Computed work function and surface energy across films that contain scandium

We report the work function and surface energy of 14 films that contain scandium. The values were obtained from PBEsol calculations in VASP.

```
crystal	crystal structure	film	work function (eV)	surface energy (J/m²)
ScB12(001)	Fm-3m	11.1 Å	5.45	3.965
ScTaRu2(110)	Heusler	8.9 Å	4.38	2.553
Sc3In2N5(100)	C2/m	9.2 Å	5.16	2.455
ScIr3(111)	Cu3Au type	4.5 Å	4.42	2.269
ScTaPt2(010)	Amm2	5.8 Å	3.90	1.837
ScAu2(100)	I4/mmm	8.8 Å	4.02	1.790
MgSc2Ga2(100)	P4/mbm	10.9 Å	3.62	1.591
ScZrCu2(110)	P4/mmm	9.0 Å	3.68	1.514
ScH2(110)	fluorite	6.7 Å	2.22	1.416
Sc2ZnPt(110)	Heusler	4.6 Å	3.63	1.316
YSc(11-20)	WC type	6.9 Å	3.01	1.147
ScAl2P3(11-20)	P-6m2	7.2 Å	4.84	1.074
La3Sc(100)	Imm2	9.0 Å	2.89	0.938
ScSe(001)	rock salt	21.6 Å	3.20	0.422
```

A larger work function generally goes with a higher surface energy, although not in every case. The tendency does not hold for ScAl2P3(11-20) and MgSc2Ga2(100). Although ScAl2P3(11-20) has a larger work function, 4.84 eV compared with 3.62 eV, its surface energy of 1.074 J/m² is lower than the 1.591 J/m² of MgSc2Ga2(100). The largest work function in the table belongs to ScB12(001), at 5.45 eV, and the smallest work function to ScH2(110), at 2.22 eV.